We calculate minimum direct gaps for 9 crystals of space group P3m1 with HSE06, using VASP, and list them below. These calculations use structures relaxed earlier with PBE. The atomic mass column needs no calculation. Each value derives from the formula.

```
crystal,mean atomic mass (u),minimum direct gap (eV)
Ga3InAs4,78.0,0.497
Si6GeSn,45.0,0.500
Cd5HgTe4Se2,119.2,0.602
AlGaSbP,62.4,0.802
ZrSi5C6,25.3,1.314
TiSi5C6,21.7,2.043
HfSi5C6,32.6,2.065
ScAlP2,33.5,2.698
MgBeO2,16.3,5.543
```

A higher mean atomic mass mostly comes with a smaller minimum direct gap. Exceptions exist, among them ScAlP2 and ZrSi5C6. The mean atomic mass of ScAlP2 is higher (33.5 u versus 25.3 u), while its minimum direct gap is larger (2.698 eV versus 1.314 eV).